Calculated minimum direct gap, ionisation energy and electron affinity of films that contain strontium

All values in the table are calculated. They cover the minimum direct gap, ionisation energy and electron affinity of 11 films that contain strontium and come from HISS runs in the unnamed plane-wave code. Before the calculations, the structures were relaxed using HSE06.

| crystal | crystal structure | film | minimum direct gap (eV) | ionisation energy (eV) | electron affinity (eV) |
|---|---|---|---|---|---|
| Sr2ZnAsP(110) | Cmc2_1 | 8.2 Å | 1.822 | 3.46 | 1.66 |
| Sr2MgSb2(100) | Cmc2_1 | 9.5 Å | 1.201 | 4.05 | 2.85 |
| SrB2C2(101) | I4/mcm | 8.9 Å | 1.423 | 4.18 | 2.76 |
| SrCa4O5(010) | C2/m | 5.1 Å | 3.074 | 4.38 | 1.31 |
| SrMg2As2(10-11) | P-3m1 | 6.8 Å | 2.470 | 4.42 | 1.95 |
| Sr2TiO4(100) | I4/mmm | 9.7 Å | 4.438 | 5.31 | 1.28 |
| SrS3(010) | Aea2 | 8.1 Å | 3.050 | 6.02 | 2.97 |
| Sr2SnO4(110) | Cmce | 7.8 Å | 4.830 | 6.52 | 1.74 |
| SrAlGaSe4(100) | P4/nbm | 3.8 Å | 3.826 | 6.67 | 2.95 |
| SrTa2O6(11-20) | P-31m | 7.9 Å | 6.664 | 9.26 | 2.60 |
| SrGeF6(110) | Fm-3m | 8.9 Å | 7.861 | 10.29 | 2.43 |

The minimum direct gap ranges from 1.201 eV for Sr2MgSb2(100) to 7.861 eV for SrGeF6(110). On the whole, the minimum direct gap is larger where the ionisation energy is higher. One exception is Sr2MgSb2(100), whose ionisation energy of 4.05 eV is higher than the 3.46 eV of Sr2ZnAsP(110), whilst its minimum direct gap, 1.201 eV, is smaller than 1.822 eV.